**Calculation of Young's modulus, transverse speed of sound and minimum optical phonon frequency for crystals of space group P2/m**

Below, 10 crystals of space group P2/m are listed together with their Young's modulus, transverse speed of sound and minimum optical phonon frequency, which were obtained from PET-OMat-S calculations in UPET 0.3.1.

| crystal | Young's modulus (GPa) | transverse speed of sound (km/s) | min. optical phonon at Γ (cm⁻¹) |
|---|---|---|---|
| Sc7AlN8 | 351 | 5.9 | 143 |
| CrMoC2S2 | 201 | 4.1 | -342 |
| Ge3C | 111 | 2.9 | 47 |
| Zr2CrMo5N8 | 428 | 4.6 | -164 |
| Cr7W | 301 | 3.6 | 121 |
| Zr6HfVN8 | 328 | 4.1 | 65 |
| Hf3NbO8 | 234 | 3.3 | 71 |
| TaNb2P3 | 175 | 2.9 | -126 |
| Nb2VRe | 177 | 2.4 | 146 |
| HfNb2WN4 | 226 | 2.7 | -243 |

The highest minimum optical phonon frequency in the table is found for Nb2VRe (146 cm⁻¹), the lowest for CrMoC2S2 (-342 cm⁻¹). The values show no evident connection between the minimum optical phonon frequency and the Young's modulus.

A negative entry in the phonon frequency table is to be read as an imaginary frequency, and its presence shows that the structure is unstable in this form. Whether every one of these crystals can be made cannot be determined from such calculations. Some are known only on paper.